### Crystals that contain calcium: band gaps

This table holds band gaps for 15 crystals that contain calcium. The calculations used TASK as implemented in GPAW. The structures were relaxed beforehand with PBE. The column with mean atomic mass needs no calculation. The formula fixes it.

```
crystal                    mean atomic mass (u)  band gap (eV)
SrCaMg2H8 (P-3m1)                            15           4.62
CaF2 (fluorite)                              26          10.25
CaTiO3 (cubic perovskite)                    27           2.70
CaS (P6_3/mmc)                               36           4.23
BaCaTi2O6 (Imm2)                             37           3.26
CaSnO3 (cubic perovskite)                    41           3.01
SrCaSn2O6 (P4/mmm)                           46           2.81
Ca2SeS (P-6m2)                               48           4.10
CaWO4 (I4_1/a)                               48           4.95
CaSn2PbO6 (P4/mmm)                           58           2.81
CaMg2Sb2 (P-3m1)                             66           1.98
CaIn2As2 (P6_3/mmc)                          84           0.63
CaCdAsI (Pmm2)                               89           2.25
CaHgGeSe3 (P-6)                              92           1.30
CaTe2 (Pa-3)                                 98           2.46
```

Where the mean atomic mass is higher, the band gap is usually smaller. CaWO4 is an exception. Its mean atomic mass is higher than that of CaTiO3 (48 u against 27 u), but its band gap is larger (4.95 eV against 2.70 eV). Of all crystals here, CaF2 has the largest band gap (10.25 eV) and CaIn2As2 the smallest band gap (0.63 eV).